**Results for crystals that contain selenium: volume per atom and density**

For 18 crystals that contain selenium we calculated the volume per atom and density with vdW-DF-cx in SIESTA 5.4.2, and the results are in the table below.

```
crystal               volume per atom (Å³)  density (g/cm³)
Y2AsPSe8 (I-4m2)                     28.60              4.4
AlAgSeS (I2_12_12_1)                 22.90              4.5
BeCdSeS (P3m1)                       20.56              4.7
AlAgSe2 (I-42d)                      24.90              4.9
Mg2GeSnSe6 (R3)                      24.26              4.9
Ga4TeSe3 (P3m1)                      26.67              5.0
Sb4SeS5 (P2_1/m)                     24.04              5.0
SnSeS (P3m1)                         24.82              5.1
LiTaCu2Se4 (P-42m)                   24.61              5.3
YSe (rock salt)                      23.46              5.9
RuPbSe4 (Cmmm)                       26.66              6.5
Zr2W2Se5S3 (P3m1)                    21.52              6.7
Zn3Hg5Se7S (R3m)                     27.14              6.8
Cd2TeSe (P4/nmm)                     25.32              7.1
W3SnSe4S4 (Pmm2)                     20.85              7.4
LiBi6Se8 (R-3)                       27.78              7.5
TlAg2Se2 (I4/mmm)                    24.10              8.0
OsSe2 (Pa-3)                         18.28             10.5
```

The volume per atom ranges from 18.28 Å³ for OsSe2 up to 28.60 Å³ for Y2AsPSe8. Sorting by density does not bring the volume per atom into any recognisable order. Density is the mean atomic mass divided by the volume per atom. With the mass in u and the volume in Å³, multiplying by 1.6605 gives g/cm³. Zr2W2Se5S3 and Zn3Hg5Se7S are a good example that a similar density does not mean a similar volume per atom: 6.7 g/cm³ and 6.8 g/cm³, but 21.52 Å³ and 27.14 Å³.